Each row of the table is one of 7 tellurium interstitials. The columns hold density of states near the Fermi level and defect formation energy. These were obtained from calculations with PBE+D3(BJ) in GPAW.

| crystal | crystal structure | defect | DOS within 0.4 eV of the Fermi level (states/eV per atom) | defect formation energy (eV) |
|---|---|---|---|---|
| NiPtTe2 | R3m | Te interstitial, cell of 29 atoms | 0.50 | 0.83 |
| ZrTe2 | CdI2 type | Te interstitial, cell of 28 atoms | 0.46 | 3.01 |
| TiSnTeS3 | P3m1 | Te interstitial, cell of 25 atoms | 0.37 | 2.27 |
| HfTe2 | CdI2 type | Te interstitial, cell of 28 atoms | 0.36 | 4.35 |
| Pt3Te2Se4 | P-3m1 | Te interstitial, cell of 37 atoms | 0.34 | 3.12 |
| TaWTeSe3 | P3m1 | Te interstitial, cell of 25 atoms | 0.29 | 2.86 |
| WTeS | P3m1 | Te interstitial, cell of 37 atoms | 0.09 | 2.17 |

No clear tendency links the defect formation energy to the density of states near the Fermi level in these data. Of all crystals in the table, the Te interstitial in NiPtTe2 has the highest density of states near the Fermi level, with 0.50 states/eV per atom. The Te interstitial in WTeS has the lowest, with 0.09 states/eV per atom. Defect energies are given for atoms exchanged with the pure elements. The defects carry no charge.